**Films that contain silicon and their calculated minimum direct gap, surface energy relative to the bulk and H2 and ionisation energy**

For 6 films that contain silicon, the minimum direct gap, surface energy relative to the bulk and H2 and ionisation energy listed here were obtained from calculations with PBE, carried out in CP2K 2026.2.

| crystal | crystal structure | film | minimum direct gap (eV) | surface energy against bulk and H2 (J/m²) | ionisation energy (eV) |
|---|---|---|---|---|---|
| Si2Ge3Sn(100) | I-4m2 | 8.2 Å, H-capped | 0.89 | 0.246 | 4.1 |
| Si5Ge(010) | Imm2 | 17.4 Å, H-capped | 0.90 | 0.094 | 4.5 |
| SiGe(10-10) | wurtzite | 10.3 Å, H-capped | 0.92 | 0.218 | 4.5 |
| Si3Ge2(100) | C2/m | 17.1 Å, H-capped | 0.93 | 0.304 | 4.6 |
| Si3Sn(100) | Fmm2 | 8.1 Å, H-capped | 1.50 | 0.168 | 4.8 |
| SiC(110) | zinc blende | 7.7 Å, H-capped | 2.43 | -0.110 | 5.1 |

The minimum direct gap ranges from 0.89 eV for Si2Ge3Sn(100) to 2.43 eV for SiC(110). A tendency is apparent: the minimum direct gap is mostly larger in those crystals where the ionisation energy is higher.